### Tabulated band gap and maximum atomic spin moment of crystals that contain indium

Listed below are 7 crystals that contain indium together with their band gap and maximum atomic spin moment, as calculated with r2SCAN+rVV10 using the unnamed code. The structures were taken from an earlier relaxation with r2SCAN. Unlike the other columns, the mean atomic mass is obtained from the formula rather than from the calculations.

\begin{tabular}{lrrrr}
\hline
crystal & structure & band gap (eV) & max. spin moment of an atom (μB) & mean atomic mass (u) \\
\hline
In2FeF4 & I4/mmm & 0.0 & 3.5 & 51.6 \\
InFe2Pb & Imm2 & 0.0 & 2.7 & 108.4 \\
InFe & P6/mmm & 0.0 & 2.7 & 85.3 \\
In2CoF4 & I4/mmm & 0.7 & 2.6 & 52.1 \\
In4Co7Au & P2/m & 0.0 & 2.2 & 89.1 \\
CrIn2TeO8 & Cmmm & 0.3 & 1.8 & 44.8 \\
In2NiF4 & I4/mmm & 2.1 & 1.7 & 52.0 \\
\hline
\end{tabular}

Of all entries, In2FeF4 shows the largest maximum atomic spin moment and In2NiF4 the smallest, with values of 3.5 μB and 1.7 μB. The table shows a tendency for the maximum atomic spin moment to be smaller in crystals whose band gap is larger. The trend does not hold for In2CoF4 and In4Co7Au. Although the band gap of In2CoF4 is larger, at 0.7 eV compared with 0.0 eV, its maximum atomic spin moment is larger: 2.6 μB against 2.2 μB. The 3 crystals that contain iron have a mean maximum atomic spin moment of 3.0 μB, while the others average 2.1 μB.